Transverse speed of sound, volume per atom, Poisson's ratio and formation energy of crystals that contain nickel from calculation

For 17 crystals that contain nickel, the transverse speed of sound, volume per atom, Poisson's ratio and formation energy were calculated with MACE-MPA-0 using MACE and are given below.

```
crystal       structure  transverse speed of sound (km/s)  volume per atom (Å³)  Poisson's ratio  formation energy (eV/atom)
Nb2NiSi2           Immm                               4.3                 14.20           0.2521                       -0.71
NiRu2            P4/nmm                               3.7                 13.08           0.2688                        0.11
FeNi2              Cmcm                               3.2                 11.30           0.2998                       -0.06
CoNi2Cu            Cmmm                               3.2                 11.15           0.2915                        0.05
Ta4CoNi3Si4          Pm                               3.2                 13.32           0.2975                       -0.71
CoNi5PdIrSi8         Pm                               3.2                 12.68           0.3090                       -0.53
MnFeCoNi2            Pm                               3.1                 11.43           0.2653                        0.01
Co5NiPt2           Immm                               3.0                 12.38           0.2805                       -0.03
Co2Ni4PdPt         Pmmm                               3.0                 12.25           0.2924                        0.00
Fe9NiPd2         P4/mmm                               2.6                 12.60           0.3496                        0.05
NbNiPt             Imm2                               2.5                 14.77           0.3341                       -0.51
NiCuPdSn           Pmmm                               2.3                 14.55           0.3227                       -0.23
CoNiSn2           P-3m1                               2.2                 17.38           0.3401                       -0.10
NiIrGe             Amm2                               1.9                 13.58           0.3901                       -0.16
Ni3Pt5Si8Ge8     I4/mmm                               1.9                 16.58           0.3960                       -0.33
CoNiSiGe           Pmmm                               1.8                 11.67           0.4335                       -0.15
TaAl2Ni         Heusler                               1.6                 14.21           0.4305                       -0.04
```

The transverse speed of sound and the Poisson's ratio tend to run in opposite directions: a higher transverse speed of sound usually comes with a lower Poisson's ratio. The tendency fails for FeNi2 and Co5NiPt2. Although FeNi2 has the higher transverse speed of sound, 3.2 km/s against 3.0 km/s, its Poisson's ratio of 0.2998 is higher than the 0.2805 of Co5NiPt2. Crystals that contain germanium, 3 in this table, reach a mean transverse speed of sound of 1.9 km/s. The remaining crystals have a mean of 2.9 km/s.